Mean nearest-neighbour distance, band gap and formation energy of crystals of space group Amm2 that contain fluorine

Here we compare 7 crystals of space group Amm2 that contain fluorine. For each, the table gives the mean nearest-neighbour distance, band gap and formation energy. These were calculated with rev-vdW-DF2, using VASP 6.6.1.

| crystal | mean nearest-neighbour distance (Å) | band gap (eV) | formation energy (eV/atom) |
|---|---|---|---|
| SnPbAsF | 2.73 | 0.0 | -0.6749 |
| SnPbSbF | 2.87 | 0.0 | -0.6498 |
| SnPbPF | 2.64 | 0.0 | -0.6732 |
| SnPbNF | 2.31 | 0.5 | -0.5751 |
| NbInF8 | 1.99 | 3.7 | -2.8846 |
| ScNbF8 | 1.96 | 4.1 | -3.4706 |
| NbAlF8 | 1.78 | 4.2 | -3.2704 |

The mean nearest-neighbour distance is largest for SnPbSbF (2.87 Å). It is smallest for NbAlF8 (1.78 Å). The mean nearest-neighbour distance and the band gap tend to move in opposite directions. A larger mean nearest-neighbour distance mostly comes with a smaller band gap. Down one group, in the series SnPbNF 2.31 Å, SnPbPF 2.64 Å, SnPbAsF 2.73 Å, SnPbSbF 2.87 Å, the mean nearest-neighbour distance increases steadily.